For 12 crystals that contain mercury, I give the Drude plasma energy and volume per atom below. These are calculated values, obtained with PBEsol as implemented in VASP 6.6.1.

| crystal | structure | Drude plasma energy (eV) | volume per atom (Å³) |
|---|---|---|---|
| Hg4Pt | Im-3m | 3.25 | 24.4 |
| Hf2Hg | I4/mmm | 4.13 | 20.9 |
| BaSr2Hg3 | P-3m1 | 4.26 | 31.6 |
| Ba2SrHg3 | P-3m1 | 4.34 | 32.9 |
| YHg | CsCl type | 4.48 | 24.6 |
| Sr2CaHg3 | P-3m1 | 4.86 | 28.8 |
| LuHg | CsCl type | 5.15 | 23.2 |
| LuHgSn | half-Heusler | 5.16 | 26.0 |
| SrHg | CsCl type | 5.17 | 30.2 |
| GaHgTe2 | R-3m | 5.48 | 25.7 |
| LiHg2 | P6/mmm | 7.11 | 20.7 |
| InHg | R-3m | 9.26 | 24.6 |

Across this table, knowing the Drude plasma energy says little about the volume per atom. I find the highest Drude plasma energy for InHg (9.26 eV) and the lowest for Hg4Pt (3.25 eV).